A table of lattice parameter b and lattice parameter a for crystals of space group P2_12_12

Take 11 crystals of space group P2_12_12. Their lattice parameter b and lattice parameter a were worked out with r2SCAN in VASP, and that is what the table shows.

```
crystal	b (Å)	a (Å)
SnSiO4	4.9126	4.3645
NbAlO4	4.9467	4.4929
ZrSiO4	4.9554	4.5023
HfVO4	5.0633	4.6605
HfTiO4	5.0811	4.6987
ZrTiO4	5.1060	4.7423
HfNbO4	5.2516	4.7990
HfSnO4	5.1987	4.8446
ZrNbO4	5.2839	4.8475
ZrHfO4	5.2233	4.9327
CaBrCl	6.7122	6.4257
```

Of all the crystals here, the lattice parameter a is largest for CaBrCl (6.4257 Å) and smallest for SnSiO4 (4.3645 Å). Looking across the table, a larger lattice parameter b tends to come with a larger lattice parameter a. An exception is HfNbO4: its lattice parameter b is larger than that of HfSnO4 (5.2516 Å against 5.1987 Å), yet its lattice parameter a is smaller (4.7990 Å against 4.8446 Å).